This table covers 11 films that contain silicon. It shows the density of states near the Fermi level and work function of each. The values were computed with vdW-DF-C09, using SIESTA 5.4.2. The geometry of each crystal was first relaxed with PBE.

```
crystal	crystal structure	film	DOS within 0.2 eV of the Fermi level (states/eV per atom)	work function (eV)
ScVSi4(110)	F222	4.2 Å	0.58	3.9
Ti2Si3Ge(100)	C2	8.5 Å	0.48	4.2
ZrHfSi4(100)	Pmma	3.7 Å	0.59	4.1
MoSi3C4(11-20)	P3m1	7.8 Å	0.27	4.8
NiSi(001)	Pnma	11.2 Å	0.38	4.4
CoNiSi2(100)	Pmn2_1	9.5 Å	0.43	4.6
TiSi(100)	Pnma	9.8 Å	0.56	2.9
HfVSi4(010)	Amm2	8.9 Å	0.51	4.3
Ta2NbSi6(001)	C222	19.8 Å	0.57	4.2
TiSiGe(010)	Imm2	7.0 Å	0.58	4.2
NiIrSi2(100)	Pmn2_1	7.0 Å	0.50	4.8
```

Of all crystals here, ZrHfSi4(100) has the highest density of states near the Fermi level. Its value is 0.59 states/eV per atom. The lowest density of states near the Fermi level is that of MoSi3C4(11-20), at 0.27 states/eV per atom. The density of states near the Fermi level mostly falls as the work function grows. A few crystals may break this pattern. An exception: TiSiGe(010) has a work function of 4.2 eV, above the 2.9 eV of TiSi(100). Its density of states near the Fermi level, 0.58 states/eV per atom, is higher than the 0.56 states/eV per atom of TiSi(100).